**Table of density, band gap, volume per atom and effective hole mass for crystals that contain lead**

The following density, band gap, volume per atom and effective hole mass of 9 crystals that contain lead come from calculations I ran in SIESTA with PBEsol+D3.

```
crystal          structure  density (g/cm³)  band gap (eV)  volume per atom (Å³)  hole mass (mₑ)
CsPb2Cl5            I4/mcm            5.189           3.66                28.981             1.7
MgPb3I8               P2/m            5.978           2.45                38.452             1.0
CdPbI4                P3m1            6.244           1.82                36.668             0.9
RbPb2I5             I4/mcm            6.303           1.79                37.357             0.8
CsPb2I5             I4/mcm            6.430           1.86                38.151             0.9
Mg3PbF8              Pm-3m            5.023           4.06                11.903             1.9
ZnPbI4                P3m1            6.260           1.37                34.495             0.7
KPbF3     cubic perovskite            4.751           2.68                21.203             0.3
CsPb2Br5            I4/mcm            6.079           2.89                32.331             1.2
```

Of all entries, Mg3PbF8 shows the largest effective hole mass (1.9 mₑ) and KPbF3 the smallest (0.3 mₑ). I see a general tendency for band gap and effective hole mass to increase together. KPbF3 goes against this. Its band gap is larger than that of CdPbI4 (2.68 eV against 1.82 eV), yet its effective hole mass is smaller (0.3 mₑ against 0.9 mₑ). Down the group, the effective hole mass drops steadily: CsPb2Cl5 1.7 mₑ, CsPb2Br5 1.2 mₑ, CsPb2I5 0.9 mₑ.

As is usual with PBEsol+D3, the calculated band gaps are likely smaller than the measured ones.